Below: lattice parameter a, maximum zone-centre phonon frequency without LO shift, minimum optical phonon frequency and formation energy for 12 crystals of space group P4mm that contain germanium, as calculated with SevenNet-l3i5 in SevenNet 0.13.0.

```
crystal      a (Å)  max. phonon at Γ, no LO shift (cm⁻¹)  min. optical phonon at Γ (cm⁻¹)  formation energy (eV/atom)
Ti2Ga2GeSn   4.121                                   293                             76.4                      -0.396
HfNi2PdGe2   3.780                                   272                             61.4                      -0.562
Zr2V2SiGe    3.727                                   328                            107.9                      -0.726
Hf2V2SiGe    3.692                                   342                             85.7                      -0.689
Nb2V2SiGe    3.595                                   392                            102.3                      -0.555
V2Mn2SiGe    3.433                                   437                            112.6                      -0.305
TaWSi3Ge     3.273                                   429                             96.4                      -0.284
Ni3PtSi2Ge2  3.258                                   351                             53.6                      -0.335
RuWSi3Ge     3.227                                   540                            104.1                      -0.266
VWSi3Ge      3.221                                   477                            135.6                      -0.282
Mg2ZnGeO4    3.006                                   546                             61.7                      -1.824
IrRuSiGe     2.905                                   330                            -39.1                      -0.354
```

A larger lattice parameter a tended to go with a lower maximum zone-centre phonon frequency without LO shift in this table. V2Mn2SiGe and IrRuSiGe were one exception. Although V2Mn2SiGe had the larger lattice parameter a (3.433 Å, against 2.905 Å for IrRuSiGe), its maximum zone-centre phonon frequency without LO shift of 437 cm⁻¹ was higher than the 330 cm⁻¹ of IrRuSiGe.

In the phonon table, a minus sign marked an imaginary frequency. A structure with such a frequency was not stable in this form.